## Elastic constant C12, elastic constant C11, mean nearest-neighbour distance and formation energy computed for crystals of the Cu3Au type

Listed below are the elastic constant C12, elastic constant C11, mean nearest-neighbour distance and formation energy of 9 crystals of the Cu3Au type. All values were calculated with PBE using SIESTA.

| crystal | C12 (GPa) | C11 (GPa) | mean nearest-neighbour distance (Å) | formation energy (eV/atom) |
|---|---|---|---|---|
| Ti3Ag | 103.5 | 147.31 | 2.897 | 0.0940 |
| Cd3Ni | 88.7 | 118.18 | 2.920 | 0.0939 |
| AgPt3 | 173.2 | 240.32 | 2.829 | 0.0234 |
| ZnAu3 | 127.0 | 145.69 | 2.902 | -0.1414 |
| Ir3Si | 242.4 | 420.90 | 2.712 | -0.1752 |
| TaRu3 | 228.6 | 400.76 | 2.758 | -0.1950 |
| TiZn3 | 91.3 | 140.94 | 2.748 | -0.2169 |
| MnPt3 | 179.9 | 288.21 | 2.780 | -0.3848 |
| MgAu3 | 102.6 | 129.19 | 2.939 | -0.3897 |

The elastic constant C11 ranges from 118.18 GPa for Cd3Ni to 420.90 GPa for Ir3Si. The elastic constant C11 mostly increases along with the elastic constant C12. ZnAu3 does not follow this tendency. Compared with Ti3Ag, it has the higher elastic constant C12 (127.0 GPa against 103.5 GPa), but the lower elastic constant C11 (145.69 GPa against 147.31 GPa).